This table covers 15 crystals of space group I-4m2. Its columns give the mean nearest-neighbour distance and effective electron mass, computed with PBE using Quantum ESPRESSO.

| crystal | mean nearest-neighbour distance (Å) | electron mass (mₑ) |
|---|---|---|
| CO2 | 1.3989 | 1.401 |
| VGaSi2O8 | 1.6869 | 2.528 |
| ScVSi2O8 | 1.7026 | 2.516 |
| ScNbSi2O8 | 1.7110 | 2.054 |
| YVSi2O8 | 1.7255 | 3.064 |
| NaLiPtH4 | 1.8659 | 0.549 |
| Si4SnC5 | 1.9337 | 0.300 |
| Al2Ga3N5 | 1.9381 | 0.212 |
| Y2GaInN4 | 2.1920 | 0.207 |
| YSc2GaN4 | 2.2438 | 0.286 |
| Be4CdSe5 | 2.2968 | 0.246 |
| AlGa2As2P | 2.4395 | 0.071 |
| TiSnS4 | 2.4466 | 0.578 |
| Al2Ga3As5 | 2.4845 | 0.049 |
| Cd5Te2SeS2 | 2.6822 | 0.059 |

Put the mean nearest-neighbour distance next to the effective electron mass. Where the mean nearest-neighbour distance is larger, the effective electron mass is mostly smaller. TiSnS4 and Al2Ga3N5 break the pattern. The mean nearest-neighbour distance of TiSnS4 is larger: 2.4466 Å against 1.9381 Å. But its effective electron mass is larger: 0.578 mₑ against 0.212 mₑ.